Maximum atomic spin moment and density of states near the Fermi level for a set of point defects in crystals that contain tellurium

The table below lists the maximum atomic spin moment and density of states near the Fermi level of 9 point defects in crystals that contain tellurium, calculated with r2SCAN in the unnamed code. The structures used here come from an earlier relaxation with PBEsol, not with the method of the present calculations.

\begin{tabular}{lrrrr}
\hline
crystal & crystal structure & defect & max. spin moment of an atom (μB) & DOS within 0.4 eV of the Fermi level (states/eV per atom) \\
\hline
ScTe & NiAs type & Ti-doped, +1\% biaxial strain in the (0001) plane, cell of 36 atoms & 1.5 & 0.670 \\
NbV2Te6 & C2/m & V interstitial, cell of 28 atoms & 1.9 & 0.556 \\
LaNdTe6 & – & Nd vacancy, sheet, cell of 31 atoms & 3.2 & 0.552 \\
VCr2Te4SeS & – & V-on-Cr antisite (6-fold site), sheet, cell of 27 atoms & 2.4 & 0.536 \\
TiVTe4 & – & Bi-doped, sheet, cell of 36 atoms & 1.7 & 0.466 \\
MnTe2 & Pa-3 & Bi-doped, cell of 24 atoms & 3.8 & 0.437 \\
PdPtTe4 & P2/m & Mn-doped, cell of 24 atoms & 3.4 & 0.402 \\
MnTe & Cmcm & I-doped, cell of 32 atoms & 4.2 & 0.263 \\
MnGaCu2Te4 & I-4 & Sn-doped, cell of 32 atoms & 4.1 & 0.257 \\
\hline
\end{tabular}

Crystals with a higher density of states near the Fermi level tend to have a smaller maximum atomic spin moment. One exception is the Nd vacancy in LaNdTe6, whose density of states near the Fermi level of 0.552 states/eV per atom is higher than the 0.466 states/eV per atom of Bi-doped TiVTe4, whilst its maximum atomic spin moment, 3.2 μB, is larger than 1.7 μB.

The V interstitial in NbV2Te6 and the Nd vacancy in LaNdTe6 have nearly the same density of states near the Fermi level (0.556 states/eV per atom and 0.552 states/eV per atom), but their maximum atomic spin moment differs clearly: 1.9 μB against 3.2 μB. Averaged over the 3 crystals that contain manganese, the maximum atomic spin moment comes to 4.0 μB. The other crystals average 2.4 μB.